We calculated the volume per atom, product of resistivity and mean free path, basal-plane Drude plasma energy and density for 11 crystals that contain nitrogen and collected the results in the table below. The method was PBEsol, and the program was GPAW 26.7.0.

| crystal | structure | volume per atom (Å³) | resistivity × mean free path (×10⁻¹⁶ Ω m²) | basal-plane Drude plasma energy (eV) | density (g/cm³) |
|---|---|---|---|---|---|
| HfTaCN | R3m | 11.3 | 8.877 | 7.561 | 14.18 |
| NbVCN | R3m | 9.8 | 9.221 | 5.727 | 7.20 |
| TiTaN2 | P-3m1 | 10.2 | 9.311 | 5.400 | 10.49 |
| HfRuN | P3m1 | 13.2 | 9.442 | 3.894 | 12.35 |
| NbVCN | P3m1 | 9.9 | 9.575 | 4.744 | 7.14 |
| TiWN | P3m1 | 11.9 | 10.087 | 5.280 | 11.39 |
| HfWN | P3m1 | 13.4 | 13.150 | 4.876 | 15.52 |
| ZrWN | P3m1 | 13.7 | 13.344 | 4.809 | 11.70 |
| Hf2CN | R3m | 15.0 | 15.354 | 4.207 | 10.58 |
| HfTaCN | P3m1 | 11.2 | 19.303 | 3.191 | 14.24 |
| HfNbN | P3m1 | 14.2 | 30.347 | 2.469 | 11.12 |

Next we compared the basal-plane Drude plasma energy with the product of resistivity and mean free path. Crystals with a higher basal-plane Drude plasma energy mostly had a smaller product of resistivity and mean free path, though not in every case. The trend did not hold for every pair. HfWN had the higher basal-plane Drude plasma energy (4.876 eV against 3.894 eV), yet its product of resistivity and mean free path (13.150 ×10⁻¹⁶ Ω m²) was larger than that of HfRuN (9.442 ×10⁻¹⁶ Ω m²). In the series TiWN 10.087 ×10⁻¹⁶ Ω m², ZrWN 13.344 ×10⁻¹⁶ Ω m², HfWN 13.150 ×10⁻¹⁶ Ω m², only one element changed, each time to the next one down the same group. The product of resistivity and mean free path did not change in one direction throughout.